The following table gives calculated values of the surface energy and mean nearest-neighbour distance for 6 films that contain nickel. All calculations were carried out with MACE-MPA-0+D3(BJ) in MACE 0.3.16.

| crystal | crystal structure | film | surface energy (J/m²) | mean nearest-neighbour distance (Å) |
|---|---|---|---|---|
| TiNiSi(110) | half-Heusler | 5.9 Å | 2.656 | 2.3121 |
| CsNiCl3(11-20) | P6_3/mmc | 14.2 Å | 0.336 | 2.6074 |
| YNiBi(110) | half-Heusler | 11.3 Å | 1.439 | 2.7290 |
| TiNiSn(110) | half-Heusler | 6.2 Å | 2.085 | 2.5075 |
| NiRuSi2(001) | P2_1 | 13.7 Å | 2.410 | 2.3555 |
| TiNiGe(100) | Pnma | 12.3 Å | 2.968 | 2.3763 |

As a tendency, the mean nearest-neighbour distance decreased across the table as the surface energy increased. This did not hold for YNiBi(110) and CsNiCl3(11-20). The surface energy of YNiBi(110) was higher (1.439 J/m² against 0.336 J/m²), while its mean nearest-neighbour distance was larger (2.7290 Å against 2.6074 Å). Averaged over the 3 crystals that contain titanium, the surface energy came to 2.570 J/m², against 1.395 J/m² for the remaining crystals. The highest surface energy in the table was that of TiNiGe(100), 2.968 J/m², and the lowest was that of CsNiCl3(11-20), 0.336 J/m².